**Ionisation energy, electron affinity and minimum direct gap across films that contain selenium**

What follows are the calculated ionisation energy, electron affinity and minimum direct gap of 11 films that contain selenium. The method was PBE, and the program was GPAW. A separate method, PBEsol, was used to relax the structures first.

\begin{tabular}{lrrrrr}
\hline
crystal & crystal structure & film & ionisation energy (eV) & electron affinity (eV) & minimum direct gap (eV) \\
\hline
OsSbSe(100) & P2\_1/c & 11.7 Å & 4.7 & 4.5 & 0.32 \\
SnPb3Te2Se2(100) & C2/m & 14.4 Å & 3.9 & 3.6 & 0.33 \\
Te8Se(100) & C2 & 14.8 Å & 4.7 & 4.1 & 0.53 \\
Zn3W3Se4O8(001) & – & 7 Å, Se at the surface & 4.7 & 4.4 & 0.66 \\
GaCuSe2(110) & I-42d & 13.8 Å & 5.0 & 4.2 & 0.89 \\
ZrSe2(100) & Pca2\_1 & 10.0 Å & 4.1 & 3.2 & 0.95 \\
MgHg2SeS2(11-20) & P3m1 & 6.3 Å & 5.6 & 4.2 & 1.41 \\
GaAgSe2(110) & I-42d & 8.4 Å & 5.6 & 4.2 & 1.47 \\
Cd2TeSe(11-20) & P3m1 & 6.7 Å & 5.6 & 3.8 & 1.74 \\
MgCdSe2(110) & I-42d & 17.0 Å & 6.0 & 4.2 & 1.84 \\
MgCd3Se2S2(010) & Cm & 8.4 Å & 6.0 & 4.1 & 1.92 \\
\hline
\end{tabular}

There is a clear tendency here. The minimum direct gap is usually larger when the ionisation energy is higher. OsSbSe(100) and ZrSe2(100) break the pattern. The ionisation energy of OsSbSe(100), 4.7 eV, is higher than the 4.1 eV of ZrSe2(100). Even so, its minimum direct gap is smaller: 0.32 eV against 0.95 eV.